Notes on crystals that contain aluminium: maximum zone-centre phonon frequency without LO shift, band gap, minimum optical phonon frequency and effective hole mass

We consider 6 crystals that contain aluminium. Their maximum zone-centre phonon frequency without LO shift, band gap, minimum optical phonon frequency and effective hole mass were computed in the unnamed code at the r2SCAN level and are listed below.

```
crystal           max. phonon at Γ, no LO shift (cm⁻¹)  band gap (eV)  min. optical phonon at Γ (cm⁻¹)  hole mass (mₑ)
TiAl2Ru (F-43m)                                    386            0.6                              192             0.6
Al2GaN3 (P6_3mc)                                   866            3.8                               93             0.8
YAlGaN3 (P3m1)                                     682            1.4                               91             0.6
Al2SbP (P3m1)                                      416            0.8                               76             0.3
Al5InP6 (Pmm2)                                     460            1.7                               71             0.5
Al7Sb3As4 (R3m)                                    378            1.0                               35             0.3
```

A trend is visible. Crystals with a higher maximum zone-centre phonon frequency without LO shift mostly show a larger band gap. Not every pair follows this. TiAl2Ru has a maximum zone-centre phonon frequency without LO shift of 386 cm⁻¹, and Al7Sb3As4 one of 378 cm⁻¹. The band gap of TiAl2Ru is smaller, however, at 0.6 eV compared with 1.0 eV. The band gap spans a range from 0.6 eV for TiAl2Ru to 3.8 eV for Al2GaN3.